In this round I calculated band gaps for 10 crystals that contain oxygen using VASP 6.6.1 with HSE06, and I list the values here. For the structures I used geometries previously relaxed with PBE. Mean atomic masses follow from the formulas alone. They are not output of the calculations.

| crystal | mean atomic mass (u) | band gap (eV) |
|---|---|---|
| ZrHf3O8 (P-1) | 62.89 | 6.1 |
| La3ScO6 (R3) | 55.77 | 5.5 |
| HfTiO4 (C2/m) | 48.39 | 4.3 |
| CaTa2O6 (P4_2/mnm) | 55.33 | 4.0 |
| BaSrHfTiO6 (P4_2/mmc) | 54.73 | 3.7 |
| Ba2ZrPbO6 (Fm-3m) | 66.91 | 3.3 |
| MgZnO2 (P4/mmm) | 30.42 | 3.2 |
| Zn3CdO4 (P3m1) | 46.57 | 1.6 |
| KZn4AsO3 (P-6m2) | 47.06 | 0.8 |
| ScAgO3 (P6_3cm) | 40.16 | 0.4 |

On the whole, a higher mean atomic mass is mostly found in the crystals whose band gap is larger. The trend fails for HfTiO4 and Ba2ZrPbO6. HfTiO4 leads in band gap, 4.3 eV to 3.3 eV, and yet its mean atomic mass of 48.39 u is lower than the 66.91 u of Ba2ZrPbO6. The mean band gap differs between the two groups, at 1.9 eV for the 3 crystals that contain zinc and 3.9 eV for all others. Of the crystals in the table, ZrHf3O8 has the largest band gap (6.1 eV) and ScAgO3 the smallest band gap (0.4 eV).